## Degree of spin polarisation near the Fermi level and net spin moment per atom across a set of crystals that contain nickel

Using SIESTA at the BLYP level, we computed the degree of spin polarisation near the Fermi level and net spin moment per atom of 8 crystals that contain nickel. The table collects these results. We did not relax the structures again, since they had already been relaxed with PBEsol.

```
crystal            degree of spin polarisation (%)  net moment per atom (μB)
Fe6NiPt (P-6m2)                              51.03                       0.8
Co2NiRu (Cm)                                  7.17                       0.7
Co6NiPt (P-6m2)                              52.83                       1.3
NiPtRh6 (P-6m2)                               2.69                       0.3
FeNi6Pt (P4/mmm)                             63.53                       0.9
Fe2CoNi (P4/mmm)                             76.72                       1.9
Mn2Ni5Pt (P4/mmm)                             8.65                       1.2
Co4NiRh (P3m1)                               48.06                       1.3
```

No crystal in the table exceeds Fe2CoNi in degree of spin polarisation near the Fermi level (76.72 %), and none falls below NiPtRh6 (2.69 %). Compare the net spin moment per atom with the degree of spin polarisation near the Fermi level: where one is larger, the other is usually higher too. A counterexample is found in Co4NiRh and FeNi6Pt: 1.3 μB against 0.9 μB in net spin moment per atom, so Co4NiRh has the larger net spin moment per atom, but 48.06 % against 63.53 % in degree of spin polarisation near the Fermi level, so its degree of spin polarisation near the Fermi level is lower. The 3 crystals that contain iron have a mean degree of spin polarisation near the Fermi level of 63.76 %, the others one of 23.88 %.